The band gaps below are computed values. We got them with PW91 in FLEUR, for 9 crystals with the rock-salt structure. We didn't relax the structures in this step. They'd been relaxed with r2SCAN before. Everything is calculated except the mean atomic mass. That one you read off the formula.

```
crystal  band gap (eV)  mean atomic mass (u)
PbSe             0.382                 143.1
BaTe             1.667                 132.5
BaSe             2.025                 108.2
WN               0.000                  98.9
AgBr             0.648                  93.9
SrSe             2.237                  83.3
MgS              2.816                  28.2
NaH              3.842                  12.0
LiH              3.045                   4.0
```

Now compare the band gap with the mean atomic mass. A larger band gap mostly comes with a lower mean atomic mass. The trend isn't perfect. Compare BaTe with WN. Band gap: 1.667 eV and 0.000 eV. Mean atomic mass: 132.5 u and 98.9 u. So BaTe has the larger band gap, but its mean atomic mass is higher. Which crystal has the largest band gap? That's NaH, at 3.842 eV. The smallest belongs to WN, at 0.000 eV.